Results for crystals that contain silicon: mean nearest-neighbour distance and effective hole mass

This table holds mean nearest-neighbour distance and effective hole mass for 13 crystals that contain silicon. The values come from optB88-vdW calculations run in CP2K 2026.2.

```
crystal    structure  mean nearest-neighbour distance (Å)  hole mass (mₑ)
Si3Pb2C5        P3m1                               1.9773             0.4
SiO2          rutile                               1.7709             1.3
SiO2        I4_1/amd                               1.7675             2.5
Si7Ge4Sn3         Cm                               2.4559             0.1
Si4SnC5           Cm                               1.9126             0.6
Zn2SiGeP4        I-4                               2.3156             0.3
Si3Ge7            Cm                               2.4370             0.1
Lu2Si2O7        C2/m                               1.7420             2.7
Si2PbN4       P2_1/m                               1.7901             1.4
TiSi2O6         C222                               1.6458             2.0
Si2GeSnO8       Imm2                               1.8188             1.5
Si3Sn2C5        P3m1                               1.9595             0.5
Si3GeO8         P2/m                               1.8033             1.4
```

Crystals with a larger mean nearest-neighbour distance mostly have a smaller effective hole mass. An exception appears with Si2GeSnO8 (mean nearest-neighbour distance 1.8188 Å, effective hole mass 1.5 mₑ) and SiO2 (rutile) (mean nearest-neighbour distance 1.7709 Å, effective hole mass 1.3 mₑ): the crystal with the larger mean nearest-neighbour distance, Si2GeSnO8, has the larger effective hole mass.

Of the crystals in the table, 6 contain oxygen. Their mean effective hole mass is 1.9 mₑ, and that of the others is 0.5 mₑ. A close match in mean nearest-neighbour distance does not mean a close effective hole mass: SiO2 (rutile) (1.7709 Å, 1.3 mₑ) and Lu2Si2O7 (1.7420 Å, 2.7 mₑ) show this.